## Calculated outward shift of the neighbours and maximum gap near the Fermi level for point defects in crystals that contain phosphorus

Below are outward shift of the neighbours and maximum gap near the Fermi level of 11 point defects in crystals that contain phosphorus. All values come from LDA calculations in GPAW.

```
crystal      crystal structure                                             defect  mean outward shift of neighbours (Å)  max. gap near the Fermi level (eV)
ZnSiP2                   I-42d                       Zn vacancy, cell of 31 atoms                                 −0.15                                1.14
Al3As2P                  I-4m2                        P vacancy, cell of 29 atoms                                 −0.20                                1.05
InP                zinc blende                 P-on-In antisite, cell of 32 atoms                                 −0.11                                0.36
Al2PN                      R3m                        P vacancy, cell of 27 atoms                                 −0.23                                0.38
Ba2PCl                    R-3m                 Cl-on-P antisite, cell of 28 atoms                                  0.11                                0.81
Ga5As4P                    R3m   P-on-As antisite (site 4 of 4), cell of 30 atoms                                 −0.06                                0.67
GaAlP2                      Cm  Al-on-Ga antisite (site 2 of 2), cell of 32 atoms                                 −0.01                                1.39
Al2Ga4As3P3               P3m1   P-on-As antisite (site 3 of 3), cell of 36 atoms                                 −0.06                                0.88
GaP                       R-3m                 Ga-on-P antisite, cell of 28 atoms                                  0.07                                0.35
K3P                   P6_3/mmc         K vacancy (11-fold site), cell of 23 atoms                                 −0.13                                0.34
AlP                zinc blende                 P-on-Al antisite, cell of 32 atoms                                  0.02                                0.93
```

The largest outward shift of the neighbours is found for the Cl-on-P antisite in Ba2PCl and the smallest outward shift of the neighbours for the P vacancy in Al2PN, at 0.11 Å and −0.23 Å. In this set, the outward shift of the neighbours does not follow the maximum gap near the Fermi level in any clear way.